We calculate the density and mean nearest-neighbour distance of 11 crystals of space group Imm2. We use PBEsol and run the calculations in VASP 6.6.1. The table below shows the results. The mean atomic mass is not a calculated result. It follows from the formula alone.

| crystal | mean atomic mass (u) | density (g/cm³) | mean nearest-neighbour distance (Å) |
|---|---|---|---|
| KCuSbO3 | 45.40 | 5.5 | 2.05 |
| KCrBiO3 | 58.01 | 6.6 | 2.05 |
| YAl3InN5 | 35.47 | 5.6 | 2.08 |
| Ti3SnO4 | 40.79 | 6.0 | 2.10 |
| Al2B3As2P3 | 32.92 | 3.5 | 2.10 |
| Ga5As3N2 | 60.14 | 5.7 | 2.14 |
| CaMg3CdO5 | 30.54 | 4.6 | 2.17 |
| W3MoC4 | 86.94 | 14.0 | 2.19 |
| ZrHfTa2NbC5 | 78.46 | 11.3 | 2.24 |
| Co3PdRuSi10 | 44.34 | 5.4 | 2.31 |
| MgCdHg3Te5 | 137.65 | 6.7 | 2.81 |

- Crystals with a higher mean atomic mass mostly have a higher density as well.
- An exception is KCuSbO3 against Ti3SnO4. Its mean atomic mass is higher (45.40 u against 40.79 u), yet its density is lower (5.5 g/cm³ against 6.0 g/cm³).
- Compare the volumes per atom: 13.680 Å³ for KCuSbO3 and 11.323 Å³ for Ti3SnO4. The extra room in KCuSbO3 more than offsets its heavier atoms. That is why KCuSbO3 is the less dense crystal.
- Co3PdRuSi10 and YAl3InN5 also break the trend. Co3PdRuSi10 has the higher mean atomic mass, 44.34 u against 35.47 u. Yet its density is lower than that of YAl3InN5, 5.4 g/cm³ against 5.6 g/cm³.
- Co3PdRuSi10 has heavier atoms than YAl3InN5, but it is still less dense. The reason is space: 13.540 Å³ per atom for Co3PdRuSi10, 10.425 Å³ for YAl3InN5. With density as mass over volume per atom, the larger volume wins.
- The density ranges from 3.5 g/cm³ for Al2B3As2P3 to 14.0 g/cm³ for W3MoC4.